**Calculated electron affinity and minimum direct gap for films that contain gallium**

With HSE06 in VASP, we calculate the electron affinity and minimum direct gap of 13 films that contain gallium and list them below. All structures here are relaxed beforehand with r2SCAN.

| crystal | crystal structure | film | electron affinity (eV) | minimum direct gap (eV) |
|---|---|---|---|---|
| Ga2InSbAs2(100) | Imm2 | 4.2 Å | 3.44 | 2.1 |
| AlGa2Sb2As(11-20) | P3m1 | 4.2 Å | 3.45 | 2.2 |
| AlGa4Sb2As3(11-20) | R3m | 8.3 Å | 3.75 | 1.8 |
| Ga3In2Sb5(100) | Imm2 | 6.7 Å | 4.32 | 0.9 |
| Al4GaSb2As3(11-20) | R3m | 6.2 Å | 4.75 | 0.8 |
| GaIn3Te2Se2(100) | C2 | 8.2 Å | 4.36 | 1.5 |
| Al3GaIn2As3P3(010) | Cm | 18.2 Å | 3.86 | 2.1 |
| MgScGaO4(11-20) | R3m | 4.9 Å | 2.10 | 4.5 |
| Al2GaSb3(11-20) | P3m1 | 6.5 Å | 4.62 | 1.0 |
| GaInTeS2(010) | Imm2 | 15.0 Å | 3.03 | 2.8 |
| Al3Ga2Sb5(11-20) | R3m | 8.7 Å | 3.83 | 1.8 |
| MgScGa(110) | half-Heusler | 9.0 Å | 3.70 | 0.5 |
| Al2Ga3Sb4As(100) | Imm2 | 4.3 Å | 3.85 | 1.5 |

We find the largest minimum direct gap for MgScGaO4(11-20), at 4.5 eV, and the smallest minimum direct gap for MgScGa(110), at 0.5 eV. On the whole, the crystals with the larger minimum direct gap have the smaller electron affinity. Compare GaIn3Te2Se2(100) and MgScGa(110). The minimum direct gap of GaIn3Te2Se2(100) is larger, 1.5 eV against 0.5 eV, but its electron affinity is larger: 4.36 eV against 3.70 eV.